**Computed band gaps of crystals that contain oxygen**

For 10 crystals that contain oxygen we calculated the band gaps with optB88-vdW in VASP, and the table collects the results. The geometry of each crystal comes from an earlier relaxation with PBEsol. The mean atomic mass is not a calculated result. It follows directly from the formula.

```
crystal      structure  band gap (eV)  mean atomic mass (u)
TiVO4       P2_12_12_1          0.000                  27.1
GeO2            rutile          1.521                  34.9
TaNbP2O8            Pm          1.744                  38.6
Sr2ZrTiO6         I4/m          2.732                  41.0
WMoO6             P2_1          1.261                  47.0
Ba3Ti2NbO9        Cmmm          0.000                  49.6
K2Sr3La2O7        Immm          2.173                  52.2
WSnO5             Amm2          0.000                  54.6
SiPb3O8           C2/m          0.000                  64.8
ScAuO2        P6_3/mmc          1.914                  68.5
```

The mean atomic mass and the band gap seem unrelated for these crystals, at least in any way the table makes clear.